Log entry, crystals that contain zirconium: formation energy, density of states near the Fermi level and volume per atom

For this entry we calculated the formation energy, density of states near the Fermi level and volume per atom of 18 crystals that contain zirconium, using WC as implemented in Quantum ESPRESSO.

```
crystal,structure,formation energy (eV/atom),DOS within 0.2 eV of the Fermi level (states/eV per atom),volume per atom (Å³)
ZrTiN2,P-6m2,-1.8130,0.275,10.62
ZrNbN2,P-6m2,-1.5935,0.379,11.12
ZrHfN2,P-6m2,-1.9038,0.261,11.65
ZrTaC2,P4/mmm,-0.8266,0.286,11.80
Zr4CN3,P4/mmm,-1.7244,0.315,12.10
Zr3TaC4,Pm-3m,-0.8871,0.215,12.29
ZrWN,P3m1,-0.7652,0.318,13.81
ZrWC,P3m1,-0.3937,0.563,14.21
ZrWN,P4/nmm,-0.2835,0.897,14.26
Zr2Ta2CN,P3m1,-0.8984,0.612,14.76
ZrCo2Sn,Heusler,-0.3949,0.305,14.97
ZrNi2Sn,Heusler,-0.5403,0.579,15.15
ZrV2,cubic Laves,0.0430,1.853,16.00
ZrZn2,cubic Laves,-0.3122,1.228,16.04
ZrRu2Sn,Heusler,-0.5978,0.113,16.44
ZrMo2,cubic Laves,-0.1331,0.534,17.88
ZrW2,cubic Laves,-0.1417,0.443,18.23
ZrNb2,cubic Laves,0.0469,1.786,19.62
```

The formation energy ranges from -1.9038 eV/atom for ZrHfN2 up to 0.0469 eV/atom for ZrNb2. There is a rough trend in the table: a higher formation energy mostly comes with a larger volume per atom. For ZrWN (P4/nmm) and ZrRu2Sn the rule breaks down. The formation energy is -0.2835 eV/atom for ZrWN (P4/nmm) and -0.5978 eV/atom for ZrRu2Sn, while the volume per atom is 14.26 Å³ for ZrWN (P4/nmm) and 16.44 Å³ for ZrRu2Sn, so the volume per atom of ZrWN (P4/nmm) is smaller. Averaged over the 7 crystals that contain nitrogen, the formation energy is -1.2831 eV/atom, compared with -0.3761 eV/atom for the remaining ones.